Crystals of space group P3m1 and their calculated minimum direct gaps

For 8 crystals of space group P3m1, the minimum direct gaps given here were obtained from revTPSS calculations carried out with VASP 6.6.1. Each structure entered these calculations after a prior relaxation with PBEsol. Unlike the other columns, the mean atomic mass is derived from the formula rather than calculated.

| crystal | mean atomic mass (u) | minimum direct gap (eV) |
|---|---|---|
| ZrSi3O8 | 25.3 | 4.939 |
| LaScO3 | 46.4 | 3.921 |
| Al2GaP3 | 36.1 | 2.244 |
| ZnCd5S6 | 68.3 | 1.403 |
| Al2GaAs3 | 58.1 | 1.300 |
| Cd2SeS | 84.0 | 0.958 |
| Al2GaSb3 | 81.5 | 0.659 |
| YGa3In2N6 | 51.0 | 0.475 |

The minimum direct gap and the mean atomic mass tend to move in opposite directions: where the minimum direct gap is larger, the mean atomic mass is mostly lower. ZnCd5S6 and YGa3In2N6 go against this: ZnCd5S6 has the larger minimum direct gap of the two (1.403 eV against 0.475 eV), yet its mean atomic mass is higher (68.3 u against 51.0 u). The minimum direct gap ranges from 0.475 eV for YGa3In2N6 up to 4.939 eV for ZrSi3O8.